**The defect formation energy and density of states near the Fermi level of point defects in crystals that contain beryllium**

Below you will find 10 point defects in crystals that contain beryllium, each with its defect formation energy and density of states near the Fermi level. These numbers were calculated, not measured: the method is PBEsol, and the program is VASP.

```
crystal	crystal structure	defect	defect formation energy (eV)	DOS within 0.4 eV of the Fermi level (states/eV per atom)
BeAu	P2_13	Be-on-Au antisite, cell of 32 atoms	0.296	0.2
Be4GaRe	F-43m	Ga vacancy, cell of 23 atoms	2.141	0.4
TaBe12	I4/mmm	Be vacancy (12-fold site), cell of 25 atoms	1.692	0.2
BeGeAsP	R3m	Be-on-Ge antisite, cell of 28 atoms	0.183	0.2
HfBe2	P6/mmm	N interstitial, cell of 37 atoms	-2.437	0.5
LiBeCuIr	F-43m	Li-on-Be antisite, cell of 32 atoms	1.390	0.3
TiBe3	R-3m	Be vacancy (site 2 of 3), cell of 35 atoms	1.507	0.6
BeGeAs2	P3m1	Be vacancy, cell of 35 atoms	1.847	0.1
TiBe12	I4/mmm	Be vacancy (10-fold site), cell of 25 atoms	1.621	0.2
YNbBe2Si2	P-3m1	Be-on-Si antisite, +2% biaxial strain in the (0001) plane, cell of 24 atoms	1.322	0.3
```

The highest density of states near the Fermi level belongs to the Be vacancy in TiBe3 (0.6 states/eV per atom), and the lowest to the Be vacancy in BeGeAs2 (0.1 states/eV per atom). For this set of crystals, there is no clear link between the density of states near the Fermi level and the defect formation energy.

We treat every defect as neutral, with energies given for atoms exchanged with the pure elements.